The table below lists the Young's modulus, lattice parameter a, band gap and Poisson's ratio of 6 crystals of space group Amm2 that contain arsenic, all calculated with PBE in the unnamed code.

| crystal | Young's modulus (GPa) | a (Å) | band gap (eV) | Poisson's ratio |
|---|---|---|---|---|
| Al4AsP3 | 113.6 | 3.934 | 1.37 | 0.2590 |
| Al4SbAsP2 | 98.9 | 4.057 | 0.54 | 0.2571 |
| Ga4SbAsP2 | 98.4 | 4.057 | 0.00 | 0.2340 |
| Al4SbAs2P | 94.4 | 4.099 | 0.71 | 0.2543 |
| GaInAs2 | 77.6 | 4.213 | 0.00 | 0.2577 |
| In4SbAsP2 | 64.7 | 4.368 | 0.00 | 0.2807 |

The Young's modulus spans from 64.7 GPa for In4SbAsP2 up to 113.6 GPa for Al4AsP3. On the whole, a higher Young's modulus goes along with a smaller lattice parameter a in this set. In the sequence Al4SbAsP2 98.9 GPa, Ga4SbAsP2 98.4 GPa, In4SbAsP2 64.7 GPa, each step down the group gives a smaller value of the Young's modulus.